## Crystals that contain gallium: minimum optical phonon frequency and elastic constant C11

This table holds minimum optical phonon frequency and elastic constant C11 of 9 crystals that contain gallium. None of it is measured. I calculated everything with PET-OMat-S+D3(BJ) in UPET.

| crystal | structure | min. optical phonon at Γ (cm⁻¹) | C11 (GPa) |
|---|---|---|---|
| K2GaAgF6 | Fm-3m | -85 | 86.8 |
| Al3Ga5Te8 | P3m1 | 11 | 66.2 |
| Ga4In4Se5S3 | P3m1 | 12 | 76.1 |
| Al3Ga5S8 | P3m1 | 18 | 108.2 |
| GaInS2 | P3m1 | 18 | 90.0 |
| Ga2TeSe | P3m1 | 20 | 78.7 |
| AlGa4Sb5 | R3m | 32 | 94.4 |
| Al3Ga3As5P | P3m1 | 39 | 134.8 |
| Al2Ga2InP5 | R3m | 46 | 143.6 |

A higher elastic constant C11 tends to go with a higher minimum optical phonon frequency, though not in every case. One exception: K2GaAgF6 has a higher elastic constant C11 than Ga4In4Se5S3, 86.8 GPa against 76.1 GPa, but its minimum optical phonon frequency is lower, -85 cm⁻¹ against 12 cm⁻¹. Where the table shows a frequency below zero, the mode is imaginary. So the structure, in this form, is not stable. Whether each of these crystals can be made is open. Calculations of this kind do not answer it, and some crystals are purely theoretical.